Density, band gap and density of states near the Fermi level of selected crystals of 5 elements

Calculation setup: PBE, code CP2K. The table gives density, band gap and density of states near the Fermi level for 8 crystals of 5 elements. The average atomic mass column is taken from the chemical formula, not computed.

```
crystal              density (g/cm³)  mean atomic mass (u)  band gap (eV)  DOS within 0.2 eV of the Fermi level (states/eV per atom)
TaNbWMoN4 (Pmm2)                11.9                    76          0.000                                                       0.41
TiNbAl3IrRu4 (Amm2)              9.4                    82          0.000                                                       0.40
ZrHfNb2WN5 (Imm2)               10.6                    71          0.000                                                       0.34
BaSrHfRuO6 (F-43m)               7.3                    60          0.000                                                       0.27
BaSrTiRuO6 (F-43m)               6.1                    47          0.000                                                       0.24
KSrNbWO6 (F-43m)                 6.4                    50          0.000                                                       0.24
BaSrZrNbO6 (F-43m)               5.8                    51          0.000                                                       0.22
KLaTiNbO6 (F-43m)                5.4                    41          0.000                                                       0.21
```

As a rule, density of states near the Fermi level and density go up together here: a higher density of states near the Fermi level mostly comes with a higher density. TiNbAl3IrRu4 and ZrHfNb2WN5 do not fit the tendency. The density of states near the Fermi level of TiNbAl3IrRu4 is higher (0.40 states/eV per atom against 0.34 states/eV per atom), while its density is lower (9.4 g/cm³ against 10.6 g/cm³). The highest density in the table belongs to TaNbWMoN4 (11.9 g/cm³), the lowest to KLaTiNbO6 (5.4 g/cm³).

PBE usually gives volumes slightly larger than measured, and so densities slightly too low.